# Cadmium-doped crystals: maximum gap near the Fermi level and substitution energy

The maximum gap near the Fermi level and substitution energy given here for 18 cadmium-doped crystals are computed values. They come from PBEsol calculations carried out with Quantum ESPRESSO.

| crystal | crystal structure | defect | max. gap near the Fermi level (eV) | substitution energy (eV) |
|---|---|---|---|---|
| CsLi2Cl3 | Cmcm | Cd-doped, cell of 24 atoms | 2.9 | 3.6 |
| LiNbS3 | R-3 | Cd-doped, cell of 30 atoms | 0.7 | 1.4 |
| ZnSiO3 | R32 | Cd-doped, cell of 40 atoms | 2.9 | 1.6 |
| LiAlS2 | P3m1 | Cd-doped, cell of 36 atoms | 1.6 | 1.6 |
| AlInP2 | P-4m2 | Cd-doped, cell of 32 atoms | 1.5 | 1.7 |
| AlF3 | R-3c | Cd-doped, cell of 32 atoms | 6.7 | 9.4 |
| AlGaInN3 | P3m1 | Cd-doped, cell of 36 atoms | 0.7 | 1.8 |
| Al2AsP | R3m | Cd-doped, cell of 28 atoms | 1.1 | 1.8 |
| MgH2O2 | – | Cd-doped, sheet, cell of 35 atoms | 2.9 | 3.8 |
| Sc2AlIn2N5 | R3m | Cd-doped, cell of 40 atoms | 0.7 | 4.5 |
| LiMgVO4 | Cmcm | Cd-doped, cell of 28 atoms | 3.0 | 3.8 |
| AlB2N3 | I-4m2 | Cd-doped, cell of 30 atoms | 2.8 | 6.3 |
| Cu2ZnSnS4 | I-4 | Cd-doped, cell of 32 atoms | 0.2 | 0.5 |
| GaInP2 | R3m | Cd-doped, cell of 32 atoms | 0.6 | 0.8 |
| Ga3InP4 | R3m | Cd-doped, +3% biaxial strain in the (0001) plane, cell of 32 atoms | 0.6 | 1.3 |
| AlIn3As3P | P3m1 | Cd-doped, cell of 32 atoms | 0.3 | 0.7 |
| Sc2Ga2InN5 | R3m | Cd-doped, cell of 40 atoms | 1.5 | 2.8 |
| Al3InAs3P | Cm | Cd-doped, cell of 32 atoms | 1.2 | 1.0 |

- The maximum gap near the Fermi level of Cd-doped AlF3 is the largest in this set, at 6.7 eV. At the other end, Cd-doped Cu2ZnSnS4 has a maximum gap near the Fermi level of 0.2 eV.
- There is a tendency for maximum gap near the Fermi level and substitution energy to move in the same direction. Crystals with a larger maximum gap near the Fermi level mostly show a higher substitution energy.
- An example against the trend is Cd-doped ZnSiO3. Its maximum gap near the Fermi level of 2.9 eV exceeds the 0.7 eV of Cd-doped Sc2AlIn2N5. Its substitution energy of 1.6 eV is nonetheless lower than that of Cd-doped Sc2AlIn2N5, which is 4.5 eV.
- Averaged over the 8 crystals that contain indium, the maximum gap near the Fermi level is 0.9 eV. Averaged over the rest, it is 2.5 eV.

The defect energies refer to neutral defects. Atoms are taken from or given to the pure elements.